**Density and volume per atom for crystals of three elements**

Calculated density and volume per atom of 15 crystals of three elements are given below. Method: MACE-MPA-0. Program: MACE. The mean atomic mass is not a calculated result. It follows from the formula.

```
crystal           structure  density (g/cm³)  mean atomic mass (u)  volume per atom (Å³)
Ni3Au2Sn2                Cm           11.218                   115                 17.07
Co9Rh2Ir              P-62m           10.666                    77                 12.05
Co3Ag3Sn2               R3m            9.337                    92                 16.40
CoNi3Ge4                 R3            8.553                    66                 12.75
Fe2CoCu                Cmmm            8.317                    59                 11.69
BaPbO3                 Imma            7.940                    79                 16.42
CeAlNi4                Cmmm            7.753                    67                 14.35
CrReO4                 Immm            7.734                    50                 10.81
Lu2Sc3N5               Immm            7.491                    55                 12.30
TiTaAl2                C2/m            7.196                    71                 16.31
HfVO4                  Cmmm            6.981                    49                 11.63
Zr3HfO8                C2/c            6.888                    48                 11.65
Sc3InO6                  Pc            4.835                    35                 11.87
Ga6AsP5                P3m1            4.207                    54                 21.32
RbMnF3     cubic perovskite            4.036                    39                 16.24
```

Crystals with a higher density mostly have a higher mean atomic mass as well. Fe2CoCu and TiTaAl2 depart from this. The density of Fe2CoCu is higher (8.317 g/cm³ against 7.196 g/cm³), but its mean atomic mass is lower (59 u against 71 u). Larger volume per atom makes TiTaAl2 less dense than Fe2CoCu: 16.31 Å³ against 11.69 Å³. This outweighs the heavier atoms of TiTaAl2, since density is mean atomic mass over volume per atom.